The table lists the maximum atomic spin moment, formation energy, band gap on the k-point mesh and volume per atom of 15 crystals that contain sulfur, which we calculate with PBE+U in VASP 6.6.1. Gaps under 0.1 eV are given as zero.

| crystal | structure | max. spin moment of an atom (μB) | formation energy (eV/atom) | gap on the k-point mesh (eV) | volume per atom (Å³) |
|---|---|---|---|---|---|
| RbNiSO4 | P2_1 | 0.97 | -1.696 | 2.3 | 16.93 |
| VSO3F | P2_1/c | 1.91 | -2.216 | 1.8 | 13.17 |
| K2VS2O7 | P2_12_12 | 2.71 | -1.851 | 2.1 | 16.51 |
| CrSO4F | C2/c | 2.90 | -2.209 | 2.9 | 12.22 |
| Sr4Co6SO16 | Fmm2 | 2.94 | -2.022 | 1.2 | 16.10 |
| ZnFeS3O8 | C2 | 3.76 | -1.601 | 2.5 | 15.74 |
| MnS2O6 | P2_1/c | 4.56 | -1.675 | 0.6 | 14.98 |
| Mn2SO4 | Pnma | 4.62 | -1.846 | 2.4 | 14.47 |
| Mn2WSO7 | P2_1 | 4.63 | -2.012 | 4.0 | 15.43 |
| EuMnS2 | Pnma | 6.71 | -1.591 | 1.2 | 22.92 |
| BaEuHg2S4 | Pmc2_1 | 6.74 | -1.383 | 0.9 | 27.29 |
| KGd2CuS4 | Cmcm | 6.86 | -1.893 | 1.0 | 23.73 |
| GdCu3S3 | R-3 | 6.87 | -1.059 | 1.1 | 18.10 |
| CsGdGeS4 | P2_12_12_1 | 6.87 | -1.558 | 2.4 | 29.20 |
| RbGdSiS4 | P2_1 | 6.87 | -1.714 | 2.7 | 26.97 |

Compare BaEuHg2S4 and GdCu3S3: the maximum atomic spin moment is almost equal (6.74 μB, 6.87 μB), whereas the volume per atom differs clearly (27.29 Å³, 18.10 Å³). Where the maximum atomic spin moment is larger, the volume per atom is usually larger too. One exception involves Mn2SO4 and RbNiSO4. The maximum atomic spin moment of Mn2SO4 is larger (4.62 μB against 0.97 μB), but its volume per atom is smaller (14.47 Å³ against 16.93 Å³). The 9 crystals that contain oxygen have a mean maximum atomic spin moment of 3.22 μB, the others one of 6.82 μB.